A look at density, minimum direct gap, volume per atom and effective hole mass in crystals of three elements

The table below lists the density, minimum direct gap, volume per atom and effective hole mass of 10 crystals of three elements, all calculated with rVV10 in Quantum ESPRESSO.

```json
[
  {"crystal": "In2ICl", "structure": "Amm2", "density (g/cm³)": 4.71, "minimum direct gap (eV)": 1.3, "volume per atom (Å³)": 34.54, "hole mass (mₑ)": 0.343},
  {"crystal": "Bi2TeSe2", "structure": "R-3m", "density (g/cm³)": 7.34, "minimum direct gap (eV)": 0.4, "volume per atom (Å³)": 31.84, "hole mass (mₑ)": 0.170},
  {"crystal": "SrCaTe2", "structure": "P4/mmm", "density (g/cm³)": 4.49, "minimum direct gap (eV)": 1.5, "volume per atom (Å³)": 35.42, "hole mass (mₑ)": 0.322},
  {"crystal": "PbBi2Te4", "structure": "R-3m", "density (g/cm³)": 7.49, "minimum direct gap (eV)": 0.4, "volume per atom (Å³)": 35.96, "hole mass (mₑ)": 0.112},
  {"crystal": "MgHfAs2", "structure": "I-42d", "density (g/cm³)": 5.16, "minimum direct gap (eV)": 1.6, "volume per atom (Å³)": 28.36, "hole mass (mₑ)": 1.322},
  {"crystal": "Rb2CaH4", "structure": "I4/mmm", "density (g/cm³)": 2.47, "minimum direct gap (eV)": 3.2, "volume per atom (Å³)": 20.63, "hole mass (mₑ)": 1.412},
  {"crystal": "ZnPb2F6", "structure": "I4/mmm", "density (g/cm³)": 7.73, "minimum direct gap (eV)": 4.1, "volume per atom (Å³)": 14.17, "hole mass (mₑ)": 1.185},
  {"crystal": "YSiTe3", "structure": "P-31m", "density (g/cm³)": 4.94, "minimum direct gap (eV)": 0.9, "volume per atom (Å³)": 33.63, "hole mass (mₑ)": 0.453},
  {"crystal": "SrCaS2", "structure": "P4/mmm", "density (g/cm³)": 3.12, "minimum direct gap (eV)": 2.4, "volume per atom (Å³)": 25.56, "hole mass (mₑ)": 0.508},
  {"crystal": "WMo3Te8", "structure": "Pmm2", "density (g/cm³)": 7.70, "minimum direct gap (eV)": 0.8, "volume per atom (Å³)": 26.82, "hole mass (mₑ)": 1.330}
]
```

Of all the crystals here, Rb2CaH4 has the largest effective hole mass (1.412 mₑ) and PbBi2Te4 the smallest (0.112 mₑ). Crystals with a larger effective hole mass tend to have a smaller volume per atom, though not in every case. Not every crystal fits. In2ICl has an effective hole mass of 0.343 mₑ and Bi2TeSe2 one of 0.170 mₑ, so the effective hole mass of In2ICl is larger. Yet the volume per atom of In2ICl is larger: 34.54 Å³ against 31.84 Å³. Averaged over the 5 crystals that contain tellurium, the effective hole mass is 0.477 mₑ. Averaged over all the others, it is 0.954 mₑ.